## Results for crystals that contain cadmium: minimum direct gap, volume per atom and density

This memo reports the minimum direct gap, volume per atom and density of 12 crystals that contain cadmium. All values were calculated with LDA using ABINIT.

| crystal | structure | minimum direct gap (eV) | volume per atom (Å³) | density (g/cm³) |
|---|---|---|---|---|
| KCdAs | P4/nmm | 0.2 | 25.44 | 4.93 |
| Cd2HgS3 | P3m1 | 0.3 | 24.07 | 6.00 |
| ZnCdSe2 | R3m | 0.6 | 24.26 | 5.75 |
| CdPb2SeS2 | P-3m1 | 0.6 | 23.67 | 7.83 |
| KCdP | P4/nmm | 0.6 | 23.82 | 4.24 |
| LiCdP | half-Heusler | 0.7 | 17.67 | 4.71 |
| Sr3CdO4 | Pm-3m | 0.7 | 15.25 | 5.98 |
| ZrTiCd2S2O4 | I4mm | 0.8 | 15.34 | 5.33 |
| MgCdSe2 | P3m1 | 1.3 | 26.25 | 4.66 |
| Ba2CdWO6 | Fm-3m | 3.4 | 13.96 | 7.93 |
| CdF2 | fluorite | 3.4 | 12.39 | 6.72 |
| CaCdSi2O6 | C2/c | 4.0 | 11.64 | 4.34 |

The data indicate that minimum direct gap and volume per atom tend to move in opposite directions. A larger minimum direct gap is mostly accompanied by a smaller volume per atom. One exception is MgCdSe2, compared with CdPb2SeS2. Although the minimum direct gap of MgCdSe2 is larger (1.3 eV against 0.6 eV), its volume per atom (26.25 Å³) is larger than that of CdPb2SeS2 (23.67 Å³). At 4.0 eV, the minimum direct gap of CaCdSi2O6 is the largest in this set. That of KCdAs, at 0.2 eV, is the smallest. Averaged over the 4 crystals that contain oxygen, the minimum direct gap is 2.2 eV. For the others, the average is 1.0 eV. Calculations with LDA usually underestimate the volume slightly, and the density is accordingly slightly overestimated.